The volume per atom and density shown here for 11 crystals of two elements come from RPBE+D3 calculations run in GPAW. The mean atomic mass column comes straight from the chemical formula, not from the calculations.

| crystal | volume per atom (Å³) | mean atomic mass (u) | density (g/cm³) |
|---|---|---|---|
| SiC (wurtzite) | 10.5 | 20.05 | 3.16 |
| GaP (wurtzite) | 21.1 | 50.35 | 3.96 |
| MoSe2 (P6_3/mmc) | 20.8 | 84.63 | 6.77 |
| TiO2 (P4_2/mnm) | 10.7 | 26.62 | 4.13 |
| SnO2 (rutile) | 12.5 | 50.24 | 6.67 |
| MoTe2 (P6_3/mmc) | 25.6 | 117.05 | 7.60 |
| TiAu (WC type) | 17.2 | 122.42 | 11.84 |
| TiAs (P6_3/mmc) | 17.2 | 61.39 | 5.93 |
| SnS2 (CdI2 type) | 23.4 | 60.94 | 4.32 |
| CdSe (wurtzite) | 29.1 | 95.69 | 5.47 |
| FePt (P4/mmm) | 14.0 | 125.46 | 14.88 |

Among these, FePt has the highest density (14.88 g/cm³) and SiC has the lowest density (3.16 g/cm³). There is a general tendency here: the density is mostly higher where the mean atomic mass is higher. SnS2 and SnO2 go against the trend. With 60.94 u against 50.24 u, SnS2 has the higher mean atomic mass, yet its density of 4.32 g/cm³ is lower than the 6.67 g/cm³ of SnO2. SnS2 has the heavier atoms but is still the less dense of the two. Its atoms take up more room, at 23.4 Å³ each compared with 12.5 Å³ for SnO2. Because density is mean atomic mass divided by volume per atom, that is enough to put SnS2 behind.